This table gathers the gap between filled and empty levels and distance to the site's neighbours of 12 point defects in crystals that contain strontium, all computed at the r2SCAN level with VASP.

```
crystal     crystal structure                      defect  gap between filled and empty levels (eV)  mean distance to neighbours (Å)
SrAgAs               P6_3/mmc                    12.5% Cd                                      0.00                           2.6625
BaSrZr2O6                Imm2                     8.33% F                                      0.00                           2.2169
Sr4As2O                I4/mmm  Ge-doped, cell of 35 atoms                                      0.33                           3.3959
BaSrHf2O6                Cmmm                      25% Fe                                      0.00                           1.9859
BaSr2Ti3O9              P-3m1  Zr-doped, cell of 30 atoms                                      2.35                           2.0698
Sr3P2O8                  R-3m                     12.5% F                                      1.77                           2.2676
SrCd2As2                P-3m1  Ba-doped, cell of 30 atoms                                      0.65                           3.2633
Sr2HfSnO6                I4/m  Pb-doped, cell of 40 atoms                                      3.47                           2.1320
SrS3                     Aea2                      25% Lu                                      0.35                           2.9954
SrB6                    Pm-3m  Ba-doped, cell of 56 atoms                                      0.00                           3.1006
Sr2SnO4                  Cmce  Bi-doped, cell of 28 atoms                                      0.33                           2.2004
SrSnO3                    R-3  Al-doped, cell of 30 atoms                                      0.00                           1.9653
```

Of all the entries, Ge-doped Sr4As2O shows the largest distance to the site's neighbours and Al-doped SrSnO3 the smallest: 3.3959 Å against 1.9653 Å. In this table, the gap between filled and empty levels and the distance to the site's neighbours show no clear relation to each other. Those 3 crystals that contain arsenic average 3.1072 Å in distance to the site's neighbours, while the remaining ones average 2.3260 Å.